**Table of band gap, electron affinity and surface energy for films that contain phosphorus**

This table collects our PBE results for the band gap, electron affinity and surface energy of 16 films that contain phosphorus. We run all calculations in GPAW 26.7.0.

```
crystal          crystal structure    film  band gap (eV)  electron affinity (eV)  surface energy (J/m²)
AgPS3(110)                    C2/m   5.7 Å            1.5                    4.15                  0.037
Li3PSe2S2(100)             P-42_1m  15.4 Å            1.9                    4.06                  0.203
VPO4(100)                      I-4   5.2 Å            0.8                    4.89                  0.299
Mg2PBr(11-20)                  R3m  12.7 Å            1.0                    4.09                  0.344
In3Sb2P(100)                 I-4m2   9.1 Å            0.5                    4.13                  0.381
In3SbAsP(11-20)               P3m1   8.9 Å            0.8                    4.04                  0.385
B2PN(11-20)                   P3m1   4.3 Å            0.2                    5.23                  0.430
Al2SbP(11-20)                  R3m   8.3 Å            0.9                    4.18                  0.538
Al2AsP(010)                     Cm   4.0 Å            2.1                    3.73                  0.628
Ga2AsP(11-20)                  R3m   5.9 Å            0.4                    4.77                  0.676
AlIn2P3(11-20)                P3m1   6.2 Å            0.8                    4.67                  0.688
AlGa2As2P(010)                Imm2   8.0 Å            1.2                    3.91                  0.691
Al2In2BP5(010)                  Cm   5.8 Å            0.4                    4.90                  0.698
SrZnPF(100)                 P4/nmm   6.1 Å            0.8                    3.06                  0.739
Al5AsP4(100)                   I-4  17.6 Å            0.6                    4.56                  1.454
BP(10-10)                 wurtzite  11.1 Å            0.6                    4.46                  1.461
```

Al2AsP(010) has the largest band gap in the table, 2.1 eV, and B2PN(11-20) has the smallest band gap, 0.2 eV. Crystals with a larger electron affinity mostly have a smaller band gap. The tendency does not hold for AgPS3(110) and SrZnPF(100). Although AgPS3(110) has the larger electron affinity of the two, 4.15 eV against 3.06 eV, its band gap of 1.5 eV is larger than the 0.8 eV of SrZnPF(100). The electron affinity of Li3PSe2S2(100) is 4.06 eV and that of Mg2PBr(11-20) is 4.09 eV, almost the same, yet the band gap differs clearly, 1.9 eV against 1.0 eV. The 3 crystals that contain boron have a mean band gap of 0.4 eV, the others one of 1.0 eV.